## Crystals with the rutile structure that contain fluorine: lattice parameter c, minimum optical phonon frequency and mean nearest-neighbour distance

The table below lists the lattice parameter c, minimum optical phonon frequency and mean nearest-neighbour distance of 6 crystals with the rutile structure that contain fluorine, calculated with PBE in VASP.

\begin{tabular}{lrrr}
\hline
crystal & c (Å) & min. optical phonon at Γ (cm⁻¹) & mean nearest-neighbour distance (Å) \\
\hline
VF2 & 3.2864 & 66 & 2.0928 \\
FeF2 & 3.3500 & 84 & 1.9963 \\
CaF2 & 3.5918 & 61 & 2.2768 \\
BeF2 & 2.5390 & -253 & 1.7025 \\
CoF2 & 3.2361 & 79 & 2.0217 \\
CdF2 & 3.5655 & 45 & 2.2608 \\
\hline
\end{tabular}

Comparing the columns for minimum optical phonon frequency and lattice parameter c reveals no consistent trend. Of all crystals listed, FeF2 shows the highest minimum optical phonon frequency (84 cm⁻¹). At the other end of the range stands BeF2, with -253 cm⁻¹.

In the phonon table above, a negative frequency denotes an imaginary mode, which indicates that the structure is not stable in this form.